Computed mean nearest-neighbour distance and energy above the bulk for sheets that contain antimony

We calculated the mean nearest-neighbour distance and energy above the bulk of 17 sheets that contain antimony with PET-OMAD-S+D3(BJ), using UPET. The results are given in the table.

```
crystal                form  mean nearest-neighbour distance (Å)  energy above the bulk (J/m²)
Sb2S3          single layer                                2.681                          0.57
Bi2Sb2Te2SeS3  single layer                                2.759                          0.62
Bi2Sb2Te3S3    single layer                                2.792                          0.64
BiSbSe3        single layer                                2.825                          0.67
Sb4Te3S3       single layer                                2.727                          0.67
Bi3SbTe3Se3    single layer                                2.881                          0.68
BiSbTeSe2          2 layers                                2.851                          0.70
BiSb3Te3Se3    single layer                                2.832                          0.71
BiSb3Te2Se4    single layer                                2.818                          0.71
BiSb3Te4Se2    single layer                                2.947                          0.71
Sb2TeSe2       single layer                                2.874                          0.72
Bi3SbTe6           2 layers                                3.025                          0.74
BiSb3Te6       single layer                                2.983                          0.77
BiSb5Te9       single layer                                2.989                          0.78
Bi2Sb4Te9          2 layers                                2.999                          0.78
Sb2Te3             2 layers                                2.993                          0.82
ScSbTeSe2      single layer                                2.768                          0.86
```

The mean nearest-neighbour distance and the energy above the bulk tend to rise together. An exception is BiSb3Te4Se2. Its mean nearest-neighbour distance is larger than that of ScSbTeSe2 (2.947 Å against 2.768 Å), but its energy above the bulk is lower: 0.71 J/m² against 0.86 J/m². Bi2Sb2Te2SeS3 and ScSbTeSe2 have nearly the same mean nearest-neighbour distance, 2.759 Å and 2.768 Å. Their energies above the bulk differ clearly, 0.62 J/m² against 0.86 J/m². At 3.025 Å, the mean nearest-neighbour distance of Bi3SbTe6 is the largest in the set. The mean nearest-neighbour distance of Sb2S3 is the smallest, at 2.681 Å.